# Calculated transverse speed of sound, mean nearest-neighbour distance and maximum zone-centre phonon frequency without LO shift: crystals of space group Cm

Calculated transverse speed of sound, mean nearest-neighbour distance and maximum zone-centre phonon frequency without LO shift of 13 crystals of space group Cm are given below. Method: MACE-MPA-0. Program: MACE 0.3.16.

| crystal | transverse speed of sound (km/s) | mean nearest-neighbour distance (Å) | max. phonon at Γ, no LO shift (cm⁻¹) |
|---|---|---|---|
| Cd2Hg3Te3Se2 | 1.429 | 2.76 | 159 |
| GaIn4Sb4P | 1.911 | 2.68 | 309 |
| Cu2HgSiTe3Se | 1.768 | 2.52 | 330 |
| Nb2AsP3 | 3.605 | 2.50 | 343 |
| Al5CoNi | 2.672 | 2.49 | 383 |
| CuSn5O6 | 1.362 | 2.13 | 451 |
| La3ScO6 | 2.727 | 2.23 | 549 |
| Mg3Zn2HgO6 | 2.516 | 2.01 | 572 |
| Ta3Nb3CN5 | 3.829 | 2.20 | 634 |
| ZrTa3WC5 | 3.975 | 2.21 | 661 |
| ZrHfN2O | 3.026 | 2.14 | 686 |
| B3AsPN | 4.932 | 1.76 | 814 |
| Y2SiGeO7 | 3.453 | 1.80 | 957 |

The largest mean nearest-neighbour distance belongs to Cd2Hg3Te3Se2, at 2.76 Å. The smallest belongs to B3AsPN, at 1.76 Å. Mean nearest-neighbour distance and maximum zone-centre phonon frequency without LO shift tend to move in opposite directions: where mean nearest-neighbour distance is larger, maximum zone-centre phonon frequency without LO shift is mostly lower. ZrTa3WC5 and CuSn5O6 depart from this. The mean nearest-neighbour distance of ZrTa3WC5 is larger (2.21 Å against 2.13 Å), but its maximum zone-centre phonon frequency without LO shift is higher (661 cm⁻¹ against 451 cm⁻¹). ZrHfN2O and Mg3Zn2HgO6 form another exception: ZrHfN2O has the larger mean nearest-neighbour distance (2.14 Å against 2.01 Å), yet its maximum zone-centre phonon frequency without LO shift is higher (686 cm⁻¹ against 572 cm⁻¹).